## Mean nearest-neighbour distance, maximum zone-centre phonon frequency without LO shift, longitudinal speed of sound and Poisson's ratio computed for crystals of three elements

Below are calculated values of the mean nearest-neighbour distance, maximum zone-centre phonon frequency without LO shift, longitudinal speed of sound and Poisson's ratio for 14 crystals of three elements, obtained with SevenNet-l3i5 in SevenNet.

```
crystal                     mean nearest-neighbour distance (Å)  max. phonon at Γ, no LO shift (cm⁻¹)  longitudinal speed of sound (km/s)  Poisson's ratio
LuGa3O6 (R3)                                             1.9741                                625.79                                 5.9            0.327
HfNbO4 (Pc)                                              2.0806                                637.43                                 5.8            0.341
TaNbN2 (P321)                                            2.0959                                656.41                                 6.3            0.305
TiMoC (R3m)                                              2.1027                                585.21                                 6.3            0.353
Y3TaO7 (Cmmm)                                            2.1108                                725.39                                 6.6            0.274
VAl3N (Pm-3m)                                            2.1709                                466.73                                 6.0            0.360
Zr2HfN3 (P-3m1)                                          2.2612                                487.29                                 6.7            0.285
NiRuSi2 (P2_1)                                           2.3867                                394.55                                 6.4            0.367
ThFeSe3 (Cmcm)                                           2.5720                                216.66                                 4.2            0.356
In5CuSe8 (F-43m)                                         2.6355                                187.90                                 3.5            0.381
ZrSnSe3 (R3m)                                            2.6371                                214.18                                 3.6            0.399
SrRuSe3 (cubic perovskite)                               2.7278                                175.90                                 3.5            0.464
CuIrW2 (Pmm2)                                            2.7300                                222.72                                 4.5            0.408
K5Br4Cl (I4/mmm)                                         3.2823                                148.34                                 3.1            0.277
```

There is a general tendency for the maximum zone-centre phonon frequency without LO shift to be lower where the mean nearest-neighbour distance is larger. A counterexample is Y3TaO7, whose mean nearest-neighbour distance (2.1108 Å) is larger than that of LuGa3O6 (1.9741 Å) but whose maximum zone-centre phonon frequency without LO shift (725.39 cm⁻¹) is higher than the value for LuGa3O6 (625.79 cm⁻¹). K5Br4Cl stands out with the largest mean nearest-neighbour distance, 3.2823 Å, whereas the smallest value, 1.9741 Å, is found for LuGa3O6.